# Crystals of space group R3m and their mean nearest-neighbour distance and minimum direct gap

What we had here were 10 crystals of space group R3m, and for each of them we calculated the mean nearest-neighbour distance and minimum direct gap with r2SCAN, using VASP.

| crystal | mean nearest-neighbour distance (Å) | minimum direct gap (eV) |
|---|---|---|
| Cs3RbLi2In2I12 | 3.16 | 1.46 |
| InAlSb2 | 2.72 | 0.84 |
| Zn4CdO5 | 1.98 | 0.53 |
| Al2GaInSb4 | 2.69 | 0.36 |
| K4PbTeC | 2.98 | 1.26 |
| BaAsH | 2.00 | 1.45 |
| RbYBr2Cl2 | 2.88 | 4.61 |
| BaSbH | 2.19 | 1.32 |
| Si3Ge | 2.36 | 1.46 |
| ZnHg2PbTe4 | 2.82 | 0.50 |

Of all the crystals, RbYBr2Cl2 had the largest minimum direct gap, 4.61 eV, and Al2GaInSb4 had the smallest minimum direct gap, 0.36 eV. Here minimum direct gap did not follow mean nearest-neighbour distance in either direction in any clear way.